The table below lists the Fermi velocity, density and mean nearest-neighbour distance of 11 crystals that contain antimony, calculated with PBEsol in SIESTA 5.4.2.

```
crystal	mean Fermi velocity (×10⁵ m/s)	density (g/cm³)	mean nearest-neighbour distance (Å)
BaSb2 (C2/m)	6.3	5.941	3.206
Li2PtSb (F-43m)	8.3	8.704	2.736
CuSnSb2 (R3m)	6.2	6.021	2.621
GaSb (rock salt)	11.7	6.738	2.868
AlSb (P4/mmm)	13.0	5.578	3.069
AuSbSe2 (R3m)	6.9	8.611	2.748
TiNiSb (half-Heusler)	2.3	7.421	2.551
Ga2SbP (R-3m)	9.6	6.021	2.640
Cu2SnSb (Cmmm)	10.6	8.203	2.910
BiSb (CsCl type)	13.3	9.463	3.353
SiSb (WC type)	12.7	5.736	3.125
```

The highest Fermi velocity in the table is found for BiSb (13.3 ×10⁵ m/s), and the lowest Fermi velocity for TiNiSb (2.3 ×10⁵ m/s). Fermi velocity and mean nearest-neighbour distance follow each other loosely: the crystals with a higher Fermi velocity are mostly those with a larger mean nearest-neighbour distance. A counterexample is given by GaSb and BaSb2. Although GaSb has the higher Fermi velocity (11.7 ×10⁵ m/s against 6.3 ×10⁵ m/s), a smaller mean nearest-neighbour distance is obtained for it (2.868 Å against 3.206 Å).